# Density of states near the Fermi level and net spin moment per atom across a set of films with (100) faces that contain oxygen

For 6 films with (100) faces that contain oxygen, the table gives the density of states near the Fermi level and net spin moment per atom obtained from LDA calculations in SIESTA. The crystal structures had been relaxed with PBE before these calculations.

| crystal | crystal structure | film | DOS within 0.2 eV of the Fermi level (states/eV per atom) | net moment per atom (μB) |
|---|---|---|---|---|
| TaVO4(100) | Cmmm | 13.2 Å | 0.4 | 0.299 |
| Ru3W3S2O10(100) | – | 10 Å, S at the surface | 0.4 | 0.112 |
| VO2(100) | rutile | 11.5 Å | 0.5 | 0.331 |
| Ru3W3Se2O10(100) | – | 10 Å, Se at the surface | 0.6 | 0.097 |
| TiVO4(100) | I-4m2 | 3.8 Å | 0.6 | 0.108 |
| MoO2(100) | P4_2/mnm | 9.3 Å | 0.7 | 0.062 |

In general, a higher density of states near the Fermi level goes with a smaller net spin moment per atom in this table. An exception is VO2(100) against Ru3W3S2O10(100): VO2(100) has the higher density of states near the Fermi level of the two (0.5 states/eV per atom against 0.4 states/eV per atom), yet its net spin moment per atom of 0.331 μB is larger than that of Ru3W3S2O10(100) (0.112 μB). Averaged over the 3 crystals that contain vanadium, the net spin moment per atom comes to 0.246 μB. For the others the mean is 0.090 μB. Of all entries, VO2(100) shows the largest net spin moment per atom and MoO2(100) the smallest, with 0.331 μB and 0.062 μB respectively.